Crystals of space group I4/mcm that contain cobalt: calculated lattice parameter a and formation energy

The following table reports calculated lattice parameter a and formation energy for 8 crystals of space group I4/mcm that contain cobalt, obtained with r2SCAN in the unnamed code.

```
crystal  a (Å)  formation energy (eV/atom)
CoPb2     6.61                      0.3909
CoMo2     5.90                      0.1178
CoSn2     6.31                      0.1079
CoGe2     5.71                      0.0504
V2Co      5.63                     -0.0305
Ta2Co     6.08                     -0.1861
Hf2Co     6.22                     -0.2147
Al5Co     6.22                     -0.2396
```

Values of the lattice parameter a span the interval between 5.63 Å, found for V2Co, and 6.61 Å, found for CoPb2. Across the crystals listed, the formation energy gives no reliable indication of the lattice parameter a. The lattice parameter a grows steadily along CoGe2 5.71 Å, CoSn2 6.31 Å, CoPb2 6.61 Å, a series in which one element descends through its group while the rest of the composition is unchanged.